Below are calculated values of the bulk modulus and density for 10 crystals that contain sulfur. The method is MACE-MPA-0, and the program is MACE 0.3.16.

| crystal | structure | bulk modulus (GPa) | density (g/cm³) |
|---|---|---|---|
| RbK3SeS4 | R3m | 15 | 2.293 |
| Pb6Se5S | C2/m | 44 | 7.773 |
| KFe2S6 | Fd-3m | 49 | 3.144 |
| ZrP2S6 | Fdd2 | 8 | 2.241 |
| MgZn2CdS4 | P3m1 | 60 | 3.664 |
| TaReTe2S2 | Imm2 | 65 | 8.165 |
| Ta3SeS3 | Cm | 116 | 9.399 |
| Zr4TeS3O4 | R3 | 117 | 5.554 |
| Mn2HgSe2S | Imm2 | 40 | 5.258 |
| NiS | rock salt | 136 | 5.661 |

Crystals with a higher bulk modulus mostly have a higher density as well. There are exceptions. KFe2S6 does not fit the pattern when set beside Mn2HgSe2S. Its bulk modulus is higher (49 GPa against 40 GPa). Its density is lower (3.144 g/cm³ against 5.258 g/cm³).